Ionisation energy, minimum direct gap and electron affinity of films with (001) faces

The table contains 19 films with (001) faces. For each crystal it shows the ionisation energy, minimum direct gap and electron affinity, calculated with LDA in Quantum ESPRESSO. The crystal structures were relaxed beforehand with a different method, PBEsol.

| crystal | crystal structure | film | ionisation energy (eV) | minimum direct gap (eV) | electron affinity (eV) |
|---|---|---|---|---|---|
| ScAlSi2O7(001) | – | 9 Å, Sc at the surface | 3.67 | 2.45 | 1.215 |
| SnTe(001) | rock salt | 15.7 Å | 4.33 | 0.19 | 4.142 |
| PbS(001) | rock salt | 8.9 Å | 4.67 | 0.83 | 3.834 |
| Cu2S(001) | – | 8 Å, Cu at the surface | 4.98 | 1.28 | 4.040 |
| Cu4Au2S3(001) | – | 8 Å, Au at the surface | 5.04 | 0.82 | 4.232 |
| RuSe2(001) | Pa-3 | 11.9 Å | 5.23 | 0.44 | 4.792 |
| AlInSi2O7(001) | – | 9 Å, In at the surface | 5.36 | 2.07 | 3.296 |
| MgSiO3(001) | C2/c | 4.9 Å | 6.09 | 3.38 | 2.747 |
| NaBr(001) | rock salt | 11.9 Å | 6.60 | 4.02 | 2.577 |
| Ba2ICl3(001) | – | 9 Å, I at the surface | 6.64 | 4.13 | 2.512 |
| SnO2(001) | – | 8 Å, Sn at the surface | 6.79 | 0.51 | 6.279 |
| GaInO3(001) | C2/m | 11.8 Å | 6.88 | 0.59 | 6.322 |
| Zn3Cd2F10(001) | – | 8 Å, Cd at the surface | 6.94 | 2.85 | 4.210 |
| Ba2BrCl3(001) | – | 9 Å, Br at the surface | 7.05 | 4.95 | 2.117 |
| AlGaSi2O7(001) | – | 9 Å, Ga at the surface | 7.09 | 3.99 | 3.104 |
| Zn3Hg2F10(001) | – | 8 Å, Hg at the surface | 7.15 | 2.16 | 5.028 |
| Al2Si2O7(001) | – | 9 Å, Al at the surface | 7.26 | 4.79 | 2.530 |
| Mg2Zn3F10(001) | – | 8 Å, Mg at the surface | 7.49 | 4.30 | 3.424 |
| ZnF2(001) | – | 8 Å, Zn at the surface | 7.91 | 3.56 | 4.488 |

Of all crystals in the table, Ba2BrCl3(001) has the largest minimum direct gap and SnTe(001) the smallest. The table shows a tendency for the minimum direct gap to decrease as the electron affinity increases. Some crystals do not fit this tendency. Mg2Zn3F10(001) and ScAlSi2O7(001) do not follow this tendency. Mg2Zn3F10(001) has the larger electron affinity (3.424 eV against 1.215 eV), but its minimum direct gap is larger (4.30 eV against 2.45 eV). SnTe(001) and Zn3Cd2F10(001) have nearly the same electron affinity (4.142 eV and 4.210 eV), but clearly different minimum direct gaps (0.19 eV and 2.85 eV). For the 3 crystals that contain sulfur, the mean minimum direct gap is 0.98 eV, compared with 2.77 eV for the others.